Crystals of two elements: Fermi velocity and density of states near the Fermi level

The Fermi velocity and density of states near the Fermi level of 17 crystals of two elements follow. They were calculated with ABINIT, using PBEsol. The geometries come from an earlier relaxation with PBE. Unlike the other columns, the mean atomic mass follows from the formula.

| crystal | structure | mean atomic mass (u) | mean Fermi velocity (×10⁵ m/s) | DOS within 0.2 eV of the Fermi level (states/eV per atom) |
|---|---|---|---|---|
| NbN | wurtzite | 53 | 3.2 | 0.3 |
| ZnNi | P4/mmm | 62 | 7.2 | 0.3 |
| TaGe | zinc blende | 127 | 3.8 | 0.8 |
| TaCo3 | Cu3Au type | 89 | 2.5 | 1.0 |
| TaRh3 | Cu3Au type | 122 | 5.1 | 0.6 |
| RuMo | P-3m1 | 99 | 4.3 | 0.9 |
| AgAu | R-3m | 152 | 13.1 | 0.3 |
| Nb3Si | Cu3Au type | 77 | 3.0 | 1.0 |
| RuMo | CsCl type | 99 | 3.2 | 2.3 |
| TaRu | P4/mmm | 141 | 4.8 | 1.0 |
| TaC | P6_3/mmc | 96 | 6.1 | 0.5 |
| FeNi | P4/mmm | 57 | 4.8 | 0.6 |
| Mo3Si | Fm-3m | 79 | 4.4 | 0.7 |
| TaNb | CsCl type | 137 | 5.3 | 1.5 |
| Ti3Nb | Amm2 | 59 | 2.7 | 1.6 |
| TaAl3 | Cu3Au type | 65 | 5.6 | 0.6 |
| ScBi | rock salt | 127 | 6.1 | 0.2 |

In most cases a higher Fermi velocity goes with a lower density of states near the Fermi level. This is a tendency, not a law. Compare TaNb and NbN. The Fermi velocity of TaNb is higher: 5.3 ×10⁵ m/s against 3.2 ×10⁵ m/s. But its density of states near the Fermi level is higher: 1.5 states/eV per atom against 0.3 states/eV per atom. For the 3 crystals that contain ruthenium, the density of states near the Fermi level averages 1.4 states/eV per atom. The remaining crystals average 0.7 states/eV per atom.